Computed effective electron mass and band gap for crystals that contain magnesium

The table below holds the effective electron mass and band gap of 8 crystals that contain magnesium. All values were calculated with PBE in CP2K 2026.2. All structures used here had previously been relaxed with PBEsol.

\begin{tabular}{lrrr}
\hline
crystal & structure & electron mass (mₑ) & band gap (eV) \\
\hline
CaMgC2O6 & R-3 & 1.96 & 5.09 \\
Mg3ZnSi4N8 & P1 & 0.35 & 3.79 \\
MgHf2ZnAl8N12 & Cm & 0.40 & 3.55 \\
MgZnCd2F8 & Immm & 0.46 & 3.47 \\
BaMgWMoO8 & I-4 & 1.58 & 3.26 \\
Mg4ZnO5 & I4/m & 0.32 & 3.20 \\
MgIn4CdO8 & F-43m & 0.20 & 1.42 \\
Mg6ZnSe7 & R-3m & 0.31 & 1.01 \\
\hline
\end{tabular}

The band gap and the effective electron mass tend to increase together across the table. The tendency does not hold for Mg3ZnSi4N8 and BaMgWMoO8: the band gap of Mg3ZnSi4N8 is larger (3.79 eV against 3.26 eV), but its effective electron mass, 0.35 mₑ, is smaller than that of BaMgWMoO8, 1.58 mₑ. BaMgWMoO8 and Mg4ZnO5 have nearly the same band gap, 3.26 eV and 3.20 eV, but clearly different values of effective electron mass, 1.58 mₑ and 0.32 mₑ.